The minimum direct gap and volume per atom reported here for 16 crystals that contain arsenic are calculated values. They were obtained with VASP, using LAK. Unlike the other columns, the mean atomic mass is not obtained from the calculations but from the formula of each crystal.

```
crystal       structure  minimum direct gap (eV)  volume per atom (Å³)  mean atomic mass (u)
Al6AsN5            P31m                      3.8                 12.02                 25.57
BAs         zinc blende                      3.6                 14.08                 42.87
BAs            wurtzite                      2.6                 14.07                 42.87
Al3As2P           I-4m2                      2.5                 22.57                 43.63
Al5As2P3          I-4m2                      2.4                 21.82                 37.77
Ga5As2P3          I-4m2                      1.9                 22.12                 59.14
Ga2AsP            P-4m2                      1.7                 22.39                 61.34
NaAsSe2             R3m                      1.6                 24.07                 63.96
Al2BAs3           I-4m2                      1.4                 20.28                 48.26
AlInAs2           P-4m2                      1.4                 26.51                 72.91
Al3InSbAs3         Ima2                      1.2                 26.75                 67.79
Y2AsPS8           I-4m2                      1.2                 24.77                 45.02
NaZnAs           P4/nmm                      1.1                 20.55                 54.43
Al2SbAs             R3m                      1.0                 27.07                 62.66
GaIn3As3P          Pmm2                      0.5                 27.56                 83.74
InAs           wurtzite                      0.3                 30.02                 94.87
```

The minimum direct gap ranges from 0.3 eV for InAs to 3.8 eV for Al6AsN5. Where the minimum direct gap is larger, the volume per atom is mostly smaller. An exception to this trend is Al3As2P: its minimum direct gap is larger than that of Al2BAs3 (2.5 eV vs 1.4 eV), yet its volume per atom is larger (22.57 Å³ vs 20.28 Å³). NaAsSe2 and NaZnAs constitute a further exception. The minimum direct gap of NaAsSe2 (1.6 eV) is larger than that of NaZnAs (1.1 eV), but its volume per atom (24.07 Å³) is larger than that of NaZnAs (20.55 Å³). Among the crystals in the table, 4 contain indium. Their mean minimum direct gap is 0.8 eV, while that of the others is 2.1 eV.